**Volume per atom and density of crystals that contain selenium**

For 8 crystals that contain selenium we calculated the volume per atom and density with LDA, using VASP 6.6.1. The results are collected in the table below. The mean atomic mass in the table is not a calculated result. It follows directly from the formula.

| crystal | structure | volume per atom (Å³) | density (g/cm³) | mean atomic mass (u) |
|---|---|---|---|---|
| BeSe | zinc blende | 16.47 | 4.4 | 44 |
| MgSe | zinc blende | 25.23 | 3.4 | 52 |
| K2Se | antifluorite | 34.65 | 2.5 | 52 |
| CaSe | zinc blende | 33.21 | 3.0 | 60 |
| ZnSe | P4/nmm | 20.82 | 5.8 | 72 |
| Cd2SeS | P3m1 | 25.64 | 5.4 | 84 |
| SnSe2 | rutile | 26.73 | 5.7 | 92 |
| LaSe | rock salt | 26.72 | 6.8 | 109 |

In most rows, a higher density is paired with a higher mean atomic mass. Treat this as a tendency, not a rule. BeSe and CaSe go against this tendency. The density of BeSe (4.4 g/cm³) is higher than that of CaSe (3.0 g/cm³), yet its mean atomic mass (44 u) is lower than the mean atomic mass of CaSe (60 u). CaSe has heavier atoms than BeSe, yet it is less dense. This follows from the volume per atom, 33.21 Å³ for CaSe against 16.47 Å³ for BeSe, because density is mean atomic mass divided by volume per atom. For BeSe 4.4 g/cm³, MgSe 3.4 g/cm³, CaSe 3.0 g/cm³, where only one element changes down a group of the periodic table, the density decreases throughout. With LDA, volumes are usually slightly below measured values, so densities are slightly above them.